**Overview of the change in volume per atom and distance to the site's neighbours of point defects in crystals that contain arsenic**

I computed the change in volume per atom and distance to the site's neighbours of 8 point defects in crystals that contain arsenic at the GFN1-xTB level with tblite 0.8.0, and the table below summarizes the values.

| crystal | crystal structure | defect | change in volume (%) | mean distance to neighbours (Å) |
|---|---|---|---|---|
| Al2AsP | R3m | Ga-doped, cell of 32 atoms | 0.5 | 2.48 |
| In3AsP2 | Cm | 5.56% Ru | -1.4 | 2.33 |
| In6AsP5 | C222 | Mg-doped, cell of 24 atoms | -1.3 | 2.49 |
| Ga3AlAs4 | P-43m | B-doped, cell of 32 atoms | -3.6 | 2.16 |
| Ga5In2As2P5 | R3m | 16.7% Se | 1.4 | 2.55 |
| Al2Ga2AsP3 | Pm | 12.5% Pb, +3.6% biaxial strain in the (100) plane | 1.3 | 2.75 |
| AlIn5AsP5 | P3m1 | Ga-doped, cell of 48 atoms | 0.2 | 2.48 |
| Al2GaAs2P | Cm | 25% Te | 4.6 | 2.67 |

In general, the change in volume per atom is larger where the distance to the site's neighbours is larger, though not in every case. This does not hold for Mg-doped In6AsP5 and Ga-doped Al2AsP. Although the distance to the site's neighbours of Mg-doped In6AsP5 is larger (2.49 Å compared with 2.48 Å), its change in volume per atom of -1.3 % is smaller than the 0.5 % of Ga-doped Al2AsP.